Results for crystals that contain fluorine: Poisson's ratio, elastic constant C12 and density

Calculations with PBE in the unnamed code yield the Poisson's ratio, elastic constant C12 and density of the 7 crystals that contain fluorine in the table.

| crystal | structure | Poisson's ratio | C12 (GPa) | density (g/cm³) |
|---|---|---|---|---|
| KGaF4 | I-4m2 | 0.32 | 18.88 | 2.95 |
| Li2F | CdI2 type | 0.29 | 22.49 | 1.48 |
| ZrMnF6 | Fm-3m | 0.34 | 29.88 | 3.01 |
| Li2MnF6 | P4_2/mnm | 0.26 | 39.40 | 3.14 |
| Hg2SnF6 | P-31m | 0.39 | 58.21 | 6.60 |
| HgF2 | fluorite | 0.44 | 61.36 | 8.81 |
| YHF | half-Heusler | 0.32 | 71.81 | 4.54 |

A higher Poisson's ratio mostly goes with a higher density. An exception is KGaF4: its Poisson's ratio is higher than that of Li2MnF6 (0.32 against 0.26), yet its density is lower (2.95 g/cm³ against 3.14 g/cm³). No crystal in the table exceeds the Poisson's ratio of HgF2 (0.44), and none falls below that of Li2MnF6 (0.26).